**Crystals of space group Pca2_1: lattice parameter b and density**

Calculated values of lattice parameter b and density are tabulated for 10 crystals of space group Pca2_1. The method is r2SCAN and the unnamed program.

| crystal | b (Å) | density (g/cm³) |
|---|---|---|
| HfO2 | 5.0304 | 10.47 |
| ZrO2 | 5.0725 | 5.99 |
| NiAsP | 5.5979 | 6.24 |
| TiS2 | 5.8633 | 3.56 |
| HfS2 | 6.0539 | 6.79 |
| ZrS2 | 6.1069 | 4.25 |
| ZnAlNO | 6.3106 | 4.61 |
| LiSiNO | 6.3479 | 2.76 |
| HfSe2 | 6.3685 | 8.13 |
| ZnSnN2 | 6.7926 | 6.47 |

Across this table, the lattice parameter b gives no clear guide to the density. In the series HfO2 5.0304 Å, HfS2 6.0539 Å, HfSe2 6.3685 Å, only one element changes, going down a group, and the lattice parameter b rises at each step.